**Density and volume per atom of crystals that contain lanthanum**

We calculate the density and volume per atom of 18 crystals that contain lanthanum with PET-MAD-S 1.6, running UPET, and collect the results in this table.

```
crystal                    density (g/cm³)  volume per atom (Å³)
ThLaIr6B4 (P6/mmm)                   15.56                  13.9
LaPt2GePb (Pmm2)                     12.32                  21.8
LaPd5 (P6/mmm)                       10.05                  18.5
LaPtSb (P-6m2)                        9.88                  25.5
La2CdPd4Pb (P-3m1)                    9.59                  22.2
LaTaN2O (Fmmm)                        9.23                  13.1
LaTaO4 (P2/c)                         7.74                  13.7
LaCu2Ge2 (I4/mmm)                     7.62                  17.9
LaRu2Si2 (I4/mmm)                     7.34                  18.0
La3InN (Pm-3m)                        6.80                  26.6
Ba2LaCu3O7 (Pmmm)                     6.67                  13.7
LaAlO3 (cubic perovskite)             6.59                  10.8
LaAgSO (I-4m2)                        6.04                  20.3
La5Si3 (I4/mcm)                       5.89                  27.4
La2MgZn (P4/mmm)                      5.28                  28.9
LaSi2 (I4_1/amd)                      5.02                  21.5
LaV2InO8 (I-4m2)                      4.89                  13.7
KLaC2O6 (Cm)                          3.69                  13.4
```

ThLaIr6B4 has the highest density in the table, at 15.56 g/cm³, and KLaC2O6 has the lowest, at 3.69 g/cm³. Knowing the density of a crystal here tells little about its volume per atom. To obtain the density, divide the mean atomic mass (in u) by the volume per atom (in Å³) and multiply by 1.6605. The result is in g/cm³. La3InN and Ba2LaCu3O7 match closely in density (6.80 g/cm³ against 6.67 g/cm³) and still differ clearly in volume per atom (26.6 Å³ against 13.7 Å³).